For 15 crystals that contain tungsten, the density, formation energy and mean nearest-neighbour distance listed here were calculated with PET-MAD-S 1.6, using UPET. The mean atomic mass is given by the chemical formula alone and was not calculated.

```
crystal	structure	density (g/cm³)	formation energy (eV/atom)	mean atomic mass (u)	mean nearest-neighbour distance (Å)
Ir2RuW	Pmm2	19.26	-0.2457	167.34	2.696
TaW6	I4/mmm	18.81	-0.0365	183.43	2.752
TaWC2	Pmm2	14.64	-0.2949	97.20	2.214
TaNb3W4	Cmmm	14.60	-0.0230	149.38	2.751
TaWMo4	Cmme	12.84	-0.0351	124.77	2.726
TiW	Fd-3m	11.92	-0.0926	115.85	2.757
ZrWC	Pm	11.91	0.0470	95.69	2.390
Nb3Al2W3	Pmm2	11.26	-0.1427	110.53	2.601
W2Si3Ge	P4mm	10.55	-0.1836	87.43	2.597
W2MoSi3Ge3	Cm	9.98	-0.1296	85.09	2.601
TaWMo2P4	Pmm2	9.57	-0.6775	85.07	2.465
TaNbW2Si6Ge2	Pm	9.25	-0.2691	79.61	2.630
W2MoSi5Ge	Fmm2	9.19	-0.2802	75.19	2.589
W2MoSi5Ge	I4mm	9.18	-0.2854	75.19	2.592
TaAl6W	P-6m2	7.16	-0.1008	65.84	2.730
```

- Crystals with a higher mean atomic mass mostly have a higher density as well.
- For TaWMo4, the mean atomic mass of 124.77 u exceeds the 97.20 u of TaWC2, yet its density is lower, 12.84 g/cm³ against 14.64 g/cm³, contrary to the trend.
- Density is mean atomic mass over volume per atom, so TaWMo4, whose atoms occupy 16.13 Å³ against 11.02 Å³, is less dense than TaWC2 even though its atoms are heavier.
- Between TaAl6W and Ir2RuW lies the full spread in density, from 7.16 g/cm³ to 19.26 g/cm³.
- On average, the density is 9.63 g/cm³ for the 5 crystals that contain germanium, against 13.20 g/cm³ for the rest.